Calculations with PBEsol in Quantum ESPRESSO were carried out for 9 point defects in crystals that contain tantalum, and the resulting defect formation energy and density of states near the Fermi level are tabulated below.

| crystal | crystal structure | defect | defect formation energy (eV) | DOS within 0.4 eV of the Fermi level (states/eV per atom) |
|---|---|---|---|---|
| ScTaB4 | Pmmm | H interstitial, cell of 25 atoms | 1.28 | 0.139 |
| Ta3Nb2C5 | C2/m | Nb vacancy, cell of 29 atoms | 4.40 | 0.274 |
| TaNbN2 | Pmma | N vacancy (next to 4 Nb and 2 Ta), cell of 31 atoms | 3.11 | 0.279 |
| Ta2NbSi6 | C222 | Ta-on-Nb antisite, cell of 36 atoms | 0.26 | 0.313 |
| TaNbC2 | R-3m | Ta-on-Nb antisite, cell of 32 atoms | -0.11 | 0.333 |
| Ta5Si3 | I4/mcm | Si vacancy (10-fold site), cell of 31 atoms | 4.42 | 0.367 |
| TiTaAl6 | P4/mmm | Al vacancy (next to 8 Al and 4 Ti), cell of 31 atoms | 2.38 | 0.417 |
| TaWMoN3 | P3m1 | N vacancy (next to 3 Ta and 3 W), cell of 23 atoms | 2.30 | 0.421 |
| Ta6NbCu2Ru5 | Pm | Ru vacancy (site 1 of 5), cell of 27 atoms | 2.35 | 0.651 |

At one end of the range lies the Ru vacancy in Ta6NbCu2Ru5, whose density of states near the Fermi level of 0.651 states/eV per atom is the highest in the table. At the other end lies the H interstitial in ScTaB4, with 0.139 states/eV per atom. No clear relation between the density of states near the Fermi level and the defect formation energy can be seen in this table.

All defects are taken as neutral. Their energies refer to atoms exchanged with the pure elements.